**Computed work function and surface energy for a set of films that contain boron**

The table lists the work function and surface energy of 10 films that contain boron, all calculated with PBEsol in GPAW.

```
crystal       crystal structure    film  work function (eV)  surface energy (J/m²)
Mn2AlB2(100)               Cmmm   7.2 Å                 4.6                  3.548
MoB2(11-20)                R-3m   9.0 Å                 4.9                  3.397
HfB2(11-20)              P6/mmm   6.3 Å                 4.3                  3.937
MoB(001)                   Cmcm   4.6 Å                 4.3                  3.810
CoNiB2(010)                Amm2   4.3 Å                 4.9                  3.263
Ru2B3(10-10)           P6_3/mmc   5.0 Å                 5.2                  2.887
Mn2GaB(010)              Pmn2_1  12.9 Å                 4.5                  1.754
TaB2(11-20)              P6/mmm   9.3 Å                 4.8                  2.672
CoWB(001)                  Pnma   6.6 Å                 4.3                  4.327
CoB(100)                   Pnma  10.2 Å                 4.4                  3.532
```

In general, the surface energy is lower where the work function is larger, though not in every case. The tendency does not hold for MoB2(11-20) and Mn2GaB(010). The work function of MoB2(11-20) is larger (4.9 eV against 4.5 eV), but its surface energy is higher (3.397 J/m² against 1.754 J/m²).